Crystals of space group P-3m1 and their calculated formation energy and elastic constant C33

For 20 crystals of space group P-3m1, the formation energy and elastic constant C33 were calculated with PET-OMat-S using UPET 0.3.1, and the results are collected in the table below.

| crystal | formation energy (eV/atom) | C33 (GPa) |
|---|---|---|
| Nb2SiN3 | -0.6808 | 536.45 |
| MnCrBi2 | 0.3042 | 70.72 |
| TiAl2Ni3 | -0.6045 | 283.59 |
| Ba2MgS3 | -1.7449 | 87.27 |
| YAlN2 | -1.2677 | 415.16 |
| Co2NiPt3 | 0.0395 | 368.21 |
| TlIr2Pb2 | 0.3537 | 104.20 |
| MnCo2CuGe2 | -0.1180 | 212.14 |
| Ta3Al2W3C4 | -0.2692 | 337.90 |
| Fe2N3 | 0.2488 | 633.56 |
| Ba2CaSi6 | -0.3341 | 64.84 |
| MnCo2RuGe2 | -0.2232 | 254.49 |
| MnWSb2 | 0.3953 | 125.77 |
| Fe5CoSe6 | -0.0792 | 110.83 |
| AlIn2As3 | -0.0766 | 89.68 |
| Mn3Ga2Co6Sb | -0.2019 | 351.24 |
| TlIr2Si2 | 0.0156 | 217.70 |
| BaCaLi2Sb2 | -0.9482 | 58.41 |
| Pb6SeS5 | -0.5539 | 68.96 |
| Al3NiCu2 | -0.3575 | 253.36 |

There is no evident relation in this table between the formation energy of a crystal and its elastic constant C33. Separating the 3 crystals that contain barium from the remainder gives mean values of the formation energy of -1.0091 eV/atom and -0.1809 eV/atom, respectively.